The c-axis phonon-limited resistivity at 300 K, c-axis Drude plasma energy, maximum zone-centre phonon frequency without LO shift and Poisson's ratio given here for 7 crystals that contain aluminium were calculated, with PBEsol as the method and the unnamed code as the code.

| crystal | c-axis phonon-limited resistivity at 300 K (μΩ cm) | c-axis Drude plasma energy (eV) | max. phonon at Γ, no LO shift (cm⁻¹) | Poisson's ratio |
|---|---|---|---|---|
| Nb3AlRu2 (P4/mmm) | 102 | 2.6 | 302.33 | 0.328 |
| AlCuIrRu (P3m1) | 19 | 4.8 | 351.51 | 0.290 |
| Ta2Al3Pt (R-3m) | 16 | 4.2 | 549.46 | 0.237 |
| TaAlCoIr (P4mm) | 12 | 5.7 | 351.69 | 0.293 |
| Al2CuRh3 (P4/mmm) | 12 | 4.2 | 370.90 | 0.295 |
| Al3CoAg (P3m1) | 11 | 3.6 | 372.91 | 0.256 |
| AlCuAg (P3m1) | 6 | 8.1 | 297.31 | 0.354 |

The highest Poisson's ratio belongs to AlCuAg, at 0.354. The lowest belongs to Ta2Al3Pt, at 0.237. In most cases, the crystal with the higher maximum zone-centre phonon frequency without LO shift has the lower Poisson's ratio. An example that does not fit is Al2CuRh3, whose maximum zone-centre phonon frequency without LO shift (370.90 cm⁻¹) is higher than that of AlCuIrRu (351.51 cm⁻¹), although its Poisson's ratio (0.295) is higher than that of AlCuIrRu (0.290).